Below are 8 crystals of space group I4/mcm, each with its density, volume per atom and formation energy as calculated with MACE-MPA-0 in MACE.

```
crystal	density (g/cm³)	volume per atom (Å³)	formation energy (eV/atom)
TiSb2	7.5	21.509	-0.396
InAgS2	5.6	21.423	-0.207
In2Cu	8.0	20.295	0.000
SrCu2P2O6	3.9	14.327	-1.456
MgZrO3	4.2	12.966	-2.831
MgHfO3	6.7	12.421	-3.011
GaBiO3	9.1	11.978	-1.586
MgTiO3	3.7	10.708	-2.847
```

The formation energy ranges from -3.011 eV/atom for MgHfO3 up to 0.000 eV/atom for In2Cu. Crystals with a higher formation energy mostly have a larger volume per atom too. In2Cu and TiSb2 go against this. In2Cu has the higher formation energy, 0.000 eV/atom to -0.396 eV/atom, while its volume per atom of 20.295 Å³ is smaller than the 21.509 Å³ of TiSb2. The formation energy does not change monotonically down the group: MgTiO3 -2.847 eV/atom, MgZrO3 -2.831 eV/atom, MgHfO3 -3.011 eV/atom.